## Lattice parameter a and maximum zone-centre phonon frequency without LO shift across crystals of space group P3m1 that contain phosphorus

Here are lattice parameter a and maximum zone-centre phonon frequency without LO shift for 11 crystals of space group P3m1 that contain phosphorus. All values come from LDA calculations run in the unnamed plane-wave code.

<table>
<tr><th>crystal</th><th>a (Å)</th><th>max. phonon at Γ, no LO shift (cm⁻¹)</th></tr>
<tr><td>ZrPI</td><td>3.7821</td><td>325.4</td></tr>
<tr><td>In3AsP2</td><td>4.1656</td><td>328.0</td></tr>
<tr><td>ZrPCl</td><td>3.6147</td><td>362.2</td></tr>
<tr><td>GaInP2</td><td>3.9505</td><td>372.3</td></tr>
<tr><td>Ga3AsP2</td><td>3.8613</td><td>373.1</td></tr>
<tr><td>Al6Sb3As2P</td><td>4.1250</td><td>426.5</td></tr>
<tr><td>Al3AsP2</td><td>3.8873</td><td>439.4</td></tr>
<tr><td>Al2InP3</td><td>3.9330</td><td>443.2</td></tr>
<tr><td>Al2GaP3</td><td>3.8332</td><td>447.5</td></tr>
<tr><td>Al2SbP3</td><td>3.8467</td><td>456.7</td></tr>
<tr><td>Al2AsP</td><td>3.9110</td><td>456.9</td></tr>
</table>

- Of all crystals in the table, In3AsP2 has the largest lattice parameter a (4.1656 Å) and ZrPCl the smallest lattice parameter a (3.6147 Å).
- Lattice parameter a and maximum zone-centre phonon frequency without LO shift look unrelated in this set, at least as far as we can tell from the table.
- The 5 crystals that contain arsenic have a mean lattice parameter a of 3.9900 Å. For the others the mean is 3.8267 Å.
- In the series Al3AsP2 3.8873 Å, Ga3AsP2 3.8613 Å, In3AsP2 4.1656 Å, one element moves down its group, but the lattice parameter a neither rises nor falls all the way.
- A close match in lattice parameter a doesn't mean a close maximum zone-centre phonon frequency without LO shift. Compare Ga3AsP2 (3.8613 Å, 373.1 cm⁻¹) with Al2SbP3 (3.8467 Å, 456.7 cm⁻¹).